Mean nearest-neighbour distance, ionisation energy and surface energy for a set of films that contain silicon

We have now completed PBE calculations in GPAW for 6 films that contain silicon, and the table below gives the resulting mean nearest-neighbour distance, ionisation energy and surface energy for each of them.

| crystal | crystal structure | film | mean nearest-neighbour distance (Å) | ionisation energy (eV) | surface energy (J/m²) |
|---|---|---|---|---|---|
| Li4SiGeS6(010) | Cm | 5.9 Å | 2.2397 | 5.75 | 0.23 |
| Si3Ge4C(11-20) | P3m1 | 9.5 Å | 2.2374 | 4.72 | 0.68 |
| Si3GeC2(100) | Imm2 | 6.5 Å | 1.9365 | 5.07 | 1.37 |
| SnSiO4(110) | I4_1/amd | 4.6 Å | 1.7553 | 7.88 | 0.93 |
| MgSiO3(11-20) | R3c | 7.3 Å | 1.7390 | 6.67 | 0.98 |
| SiGeO4(100) | P2_1 | 8.8 Å | 1.6512 | 7.14 | 1.19 |

The surface energy ranges from 0.23 J/m² for Li4SiGeS6(010) up to 1.37 J/m² for Si3GeC2(100). In most cases, the crystals whose surface energy is higher are those whose mean nearest-neighbour distance is smaller. This tendency does not hold everywhere. Si3GeC2(100) has a higher surface energy than MgSiO3(11-20) (1.37 J/m² against 0.98 J/m²), yet its mean nearest-neighbour distance of 1.9365 Å is larger than the 1.7390 Å of MgSiO3(11-20).